The table contains 12 crystals of space group P4mm together with their volume per atom, density and effective hole mass, which were calculated with rev-vdW-DF2 in VASP.

```
crystal     volume per atom (Å³)  density (g/cm³)  hole mass (mₑ)
TiGeO3                    12.619              4.4           0.642
Mg3Sn5O8                  17.662              4.7           1.516
CdGeO2                    14.379              6.3           1.134
PbZrO3                    14.664              7.8           0.592
MgGeSn4O6                 16.922              5.5           1.568
MgPb2O3                   18.300              7.4           1.833
ZrSn2Pb3O9                14.214              8.5           1.465
Zn2GeSn3O6                16.988              5.3           0.862
Zn4Te3Se                  26.149              5.7           0.260
BaTiO3                    13.056              5.9           1.176
MgPb3O4                   18.712              7.9           2.010
ZrHf2Pb3O9                14.377              9.3           0.599
```

The highest density in the table was found for ZrHf2Pb3O9, at 9.3 g/cm³, while the lowest density was that of TiGeO3, at 4.4 g/cm³. I looked for a link between density and effective hole mass but found none that was clear in these data. With a density of 7.8 g/cm³, PbZrO3 was almost level with MgPb3O4, which had 7.9 g/cm³. The effective hole mass of the two, however, was 0.592 mₑ and 2.010 mₑ, a clear difference. For the 5 crystals that contain lead, the mean density came to 8.2 g/cm³, compared with 5.4 g/cm³ for all the others.